Here you will find 10 gold-doped crystals that contain silver, each with its change in volume per atom and substitution energy as calculated in VASP at the PBE level.

```
crystal     crystal structure                                                               defect  change in volume (%)  substitution energy (eV)
Ca4Ag2PbBi               R-3m                                           Au-doped, cell of 32 atoms                −0.231                      −0.8
Al2NiCu2Ag               P4mm                                           Au-doped, cell of 24 atoms                 2.483                       0.4
LaAgPbSb               P4/nmm                                           Au-doped, cell of 32 atoms                −0.134                      −0.4
AlAg                     P2/m                                           Au-doped, cell of 32 atoms                 0.073                      −0.3
MgAlAg2               Heusler                                           Au-doped, cell of 32 atoms                −0.057                      −0.7
InAg                  WC type                                           Au-doped, cell of 36 atoms                 0.754                      −0.2
Mg6InAg                P4/mmm                                           Au-doped, cell of 32 atoms                −1.477                      −0.7
MgAg                   P4/mmm  Au-doped, +1.5% biaxial strain in the (001) plane, cell of 32 atoms                −0.203                      −0.8
ZnAg2                  I4/mmm                                           Au-doped, cell of 27 atoms                 0.978                      −0.1
Ag                        fcc                                           Au-doped, cell of 27 atoms                −0.034                      −0.2
```

The largest change in volume per atom belongs to Au-doped Al2NiCu2Ag, and the smallest to Au-doped Mg6InAg. Crystals with a larger change in volume per atom mostly have a higher substitution energy as well. Au-doped MgAg and Au-doped Mg6InAg go against this: Au-doped MgAg has a change in volume per atom of −0.203 % and Au-doped Mg6InAg one of −1.477 %, but the substitution energy is −0.8 eV for Au-doped MgAg and −0.7 eV for Au-doped Mg6InAg, so that of Au-doped MgAg is lower. On average, the change in volume per atom comes to −0.579 % for the 3 crystals that contain magnesium and to 0.556 % for the remaining ones. The defects carry no charge, and the energies assume atoms are exchanged with the pure elements.